Data brief: degree of spin polarisation near the Fermi level and net spin moment per atom of crystals that contain oxygen

Below are degree of spin polarisation near the Fermi level and net spin moment per atom of 11 crystals that contain oxygen. None of the values is measured. They were computed in VASP 6.6.1 with optB88-vdW. All crystal structures come from an earlier relaxation with PBEsol. Mean atomic mass comes from the chemical formula, not from the calculations.

```
crystal           structure  mean atomic mass (u)  degree of spin polarisation (%)  net moment per atom (μB)
Ce2CuO4              I4/mmm                 58.25                            85.74                       0.2
BaRuO3     cubic perovskite                 57.28                             1.21                       0.3
Sr2RuSnO6              I4/m                 49.10                            99.78                       0.2
Sr2ZrRuO6              I4/m                 46.35                            94.84                       0.2
LaYV2O6               P-3m1                 42.57                            63.69                       0.4
VSbO4                 I-4m2                 39.45                            68.26                       0.3
Mn2CdGeO6             P-3m1                 39.09                            11.54                       0.7
CaRuO3     cubic perovskite                 37.83                             1.87                       0.3
TiNbO4                P-4m2                 34.13                            84.43                       0.2
YTiAl2O6             P4/mmm                 28.67                            99.80                       0.1
Li2AlNiO4              C2/m                 20.44                            99.95                       0.1
```

No crystal here exceeds Li2AlNiO4 in degree of spin polarisation near the Fermi level, at 99.95 %. None falls below BaRuO3, at 1.21 %. The degree of spin polarisation near the Fermi level and the net spin moment per atom tend to move in opposite directions. Crystals with a higher degree of spin polarisation near the Fermi level mostly have a smaller net spin moment per atom. LaYV2O6 goes against this trend. Its degree of spin polarisation near the Fermi level is higher than that of BaRuO3, 63.69 % against 1.21 %. Yet its net spin moment per atom is larger, 0.4 μB against 0.3 μB.